## Results for crystals that contain aluminium: elastic constant C13 and elastic constant C44

The table lists the calculated elastic constant C13 and elastic constant C44 of 10 crystals that contain aluminium. All values were obtained with PET-OMat-S in UPET.

```
crystal      structure  C13 (GPa)  C44 (GPa)
Al3Ni2Rh        P4/mmm      142.9      113.7
AlGaBN3           P3m1       98.1      104.1
AlGaIrRu          P4mm      141.3      101.3
YAlInN3           P3m1       80.9       86.3
Sc3AlCu2        P4/mmm       70.9       61.4
Al4Pt2Ru2Mo       P3m1      129.4       31.7
TiAl2GaAs4       P-4m2       51.2       21.1
SrAlCdSi2         P3m1       37.0       16.4
Al2In4Sb3N3       P3m1       57.9       11.6
AlGa2Sb2N         P3m1       36.6        4.4
```

The elastic constant C13 is highest for Al3Ni2Rh (142.9 GPa) and lowest for AlGa2Sb2N (36.6 GPa). Where the elastic constant C13 is higher, the elastic constant C44 is mostly higher too. One deviation from the trend is found when Al4Pt2Ru2Mo is compared with YAlInN3: with a higher elastic constant C13 (129.4 GPa against 80.9 GPa), Al4Pt2Ru2Mo nevertheless has an elastic constant C44 that is lower (31.7 GPa against 86.3 GPa).